I've put the densities of states near the Fermi level of 17 crystals that contain aluminium into the table below. The figures come from LDA calculations run in FLEUR. The structures had already been relaxed with PBE before any of these calculations. The mean atomic mass isn't a calculated result, of course: it follows directly from the formula.

```
crystal              DOS within 0.2 eV of the Fermi level (states/eV per atom)  mean atomic mass (u)
AlGa2InAs2N2 (P3m1)                                                       0.19                  57.4
Al2NiCu (P4/mmm)                                                          0.23                  44.1
Al3NiRhRu (P4mm)                                                          0.28                  57.3
AlCu2Mo (P4/mmm)                                                          0.31                  62.5
ZnAl (Cm)                                                                 0.32                  46.2
Zn6AlSn (R-3m)                                                            0.36                  67.2
Al3Ag (P4/mmm)                                                            0.37                  47.2
Ti3AlN4 (Pm-3m)                                                           0.38                  28.3
Al3CoNiRu (P4mm)                                                          0.42                  49.9
Al2Pt (I4/mcm)                                                            0.43                  83.0
Al3Pt2 (R-3m)                                                             0.46                  94.2
AlMo (Cmmm)                                                               0.59                  61.5
TiAl2Cu (R3m)                                                             0.61                  41.3
Al3Ni2 (R-3m)                                                             0.62                  39.7
Mn2AlB2 (Cmmm)                                                            0.74                  31.7
LaAlNi (P-62m)                                                            0.76                  74.9
LaAl2Co (Cmmm)                                                            0.97                  63.0
```

Comparing mean atomic mass with density of states near the Fermi level across these crystals, I find no recognisable pattern. The density of states near the Fermi level ranges from 0.19 states/eV per atom for AlGa2InAs2N2 up to 0.97 states/eV per atom for LaAl2Co.